Distance to the site's neighbours and change in volume per atom for a set of bismuth-doped crystals

The distance to the site's neighbours and change in volume per atom of 12 bismuth-doped crystals were calculated with MACE-MPA-0 in MACE 0.3.16, and the results are collected in the following table.

| crystal | crystal structure | defect | mean distance to neighbours (Å) | change in volume (%) |
|---|---|---|---|---|
| Si3N4 | P6_3/m | Bi-doped, cell of 28 atoms | 2.107 | 6.389 |
| Hg4TeS3 | P-43m | Bi-doped, cell of 32 atoms | 2.837 | 0.148 |
| Mg2SnSe3 | Immm | Bi-doped, cell of 30 atoms | 2.946 | 0.858 |
| Pt3Sn | Cmmm | Bi-doped, −1.5% biaxial strain in the (110) plane, cell of 32 atoms | 2.929 | 1.232 |
| Si4Ge3C | P-43m | Bi-doped, cell of 64 atoms | 2.661 | 1.149 |
| CaLa2SnO6 | R-3 | Bi-doped, cell of 40 atoms | 2.291 | 4.148 |
| WGe2 | I4/mmm | Bi-doped, cell of 27 atoms | 2.848 | 2.690 |
| WN | WC type | Bi-doped, cell of 36 atoms | 2.342 | 2.776 |
| GeSn2Te4 | P-1 | Bi-doped, cell of 35 atoms | 3.163 | 0.858 |
| SiO2 | C2/c | Bi-doped, cell of 36 atoms | 2.161 | 8.217 |
| TiSi2O6 | C222 | Bi-doped, cell of 36 atoms | 2.146 | 2.478 |
| Si3GeC2 | I-4m2 | Bi-doped, cell of 30 atoms | 2.301 | 4.972 |

- No crystal in the table exceeds the change in volume per atom of Bi-doped SiO2 (8.217 %), and none falls below that of Bi-doped Hg4TeS3 (0.148 %).
- Change in volume per atom and distance to the site's neighbours are negatively correlated in this set: crystals whose change in volume per atom is larger mostly have a smaller distance to the site's neighbours.
- One exception concerns Bi-doped Si3GeC2 and Bi-doped TiSi2O6. The change in volume per atom is larger for Bi-doped Si3GeC2 (4.972 %) than for Bi-doped TiSi2O6 (2.478 %), whereas the distance to the site's neighbours is larger for Bi-doped Si3GeC2 (2.301 Å) than for Bi-doped TiSi2O6 (2.146 Å).
- The comparison of Bi-doped Pt3Sn with Bi-doped Hg4TeS3 also departs from the trend. Although the change in volume per atom of Bi-doped Pt3Sn is larger (1.232 % compared with 0.148 %), its distance to the site's neighbours of 2.929 Å is larger than the 2.837 Å found for Bi-doped Hg4TeS3.
- The 5 crystals that contain silicon have a mean change in volume per atom of 4.641 %, compared with 1.816 % for the others.